## Bulk modulus, mean nearest-neighbour distance and density of crystals that contain magnesium

For 17 crystals that contain magnesium we calculated the bulk modulus, mean nearest-neighbour distance and density with PBEsol, using the unnamed code. The results are collected in the table below.

| crystal | structure | bulk modulus (GPa) | mean nearest-neighbour distance (Å) | density (g/cm³) |
|---|---|---|---|---|
| MgTiO3 | C2/m | 157.44 | 1.8940 | 3.8 |
| Mg2Zn4Te3S3 | Cm | 53.38 | 2.4337 | 4.4 |
| CaMg14Ta | P-6m2 | 40.61 | 3.0558 | 2.6 |
| MgVO3 | Cmcm | 115.60 | 1.8216 | 3.0 |
| MgZnCuO3 | P3m1 | 137.12 | 1.9491 | 4.8 |
| Mg2Be9Ga | P-62m | 84.11 | 2.2934 | 2.5 |
| Mg3Zn2CdSe3S3 | P31m | 58.29 | 2.4102 | 3.8 |
| Mg2BrCl3 | P-6m2 | 35.49 | 2.4431 | 2.5 |
| CaMg2 | P6_3/mmc | 31.26 | 3.2247 | 1.8 |
| Li7Mg | P-6m2 | 16.34 | 3.0272 | 0.8 |
| Mg2Ag | P6_3/mmc | 35.89 | 2.8211 | 4.3 |
| Mg3ZnC4N8 | R-3m | 106.91 | 1.4688 | 2.9 |
| Mg3ZnO4 | Pmmm | 164.47 | 2.1054 | 4.4 |
| MgCoGeO4 | Imma | 168.58 | 1.9276 | 5.1 |
| MgSn2As2 | R-3m | 54.17 | 2.7694 | 5.8 |
| Mg2AgAu | P4/mmm | 82.97 | 2.8295 | 8.4 |
| MgO | P4_2/mnm | 111.01 | 1.9557 | 2.7 |

Sorting by mean nearest-neighbour distance and by bulk modulus gives broadly opposite orders, since crystals with a larger mean nearest-neighbour distance tend to have a lower bulk modulus. When Mg3ZnO4 and Mg3ZnC4N8 are compared, the tendency is reversed: Mg3ZnO4 has the larger mean nearest-neighbour distance, 2.1054 Å against 1.4688 Å, yet its bulk modulus is higher, 164.47 GPa against 106.91 GPa. Mg2AgAu and Mg2Zn4Te3S3 are a further exception. The mean nearest-neighbour distance is larger for Mg2AgAu (2.8295 Å) than for Mg2Zn4Te3S3 (2.4337 Å), but the bulk modulus does not follow, since 82.97 GPa for Mg2AgAu is higher than 53.38 GPa for Mg2Zn4Te3S3.